Crystals of space group P-42_1m, calculated band gap on the k-point mesh and maximum atomic spin moment

9 crystals of space group P-42_1m. Columns: band gap on the k-point mesh and maximum atomic spin moment. Values calculated with r2SCAN, run in VASP 6.6.1. Structures relaxed beforehand with PBE+U. Gaps under 0.1 eV are given as zero. Mean atomic mass is not a calculated result. It follows from the formula.

```
crystal     gap on the k-point mesh (eV)  mean atomic mass (u)  max. spin moment of an atom (μB)
Ca2Cr2GeO7                          0.85                 30.73                               2.7
Sr2FeSi2O7                          1.07                 33.27                               3.6
Rb2V2CrO7                           1.25                 36.40                               3.5
Na2MnCr2O7                          0.00                 26.41                               4.3
MnCr2Ag2O7                          0.00                 40.56                               4.3
Sr2MnSn2O7                          0.57                 48.30                               4.4
Ba2CoGe2O7                          1.73                 49.24                               2.6
Sr2FeGe2O7                          0.32                 40.69                               3.6
V2CoAg2O7                           1.46                 40.71                               2.6
```

In most rows a larger band gap on the k-point mesh goes with a smaller maximum atomic spin moment. Exception: Sr2MnSn2O7 has the larger band gap on the k-point mesh (0.57 eV vs 0.00 eV for Na2MnCr2O7), but its maximum atomic spin moment is larger (4.4 μB vs 4.3 μB). The 3 crystals that contain manganese average 0.19 eV in band gap on the k-point mesh. The others average 1.11 eV.

The results do not establish that all these crystals can be prepared. Several may exist only on paper.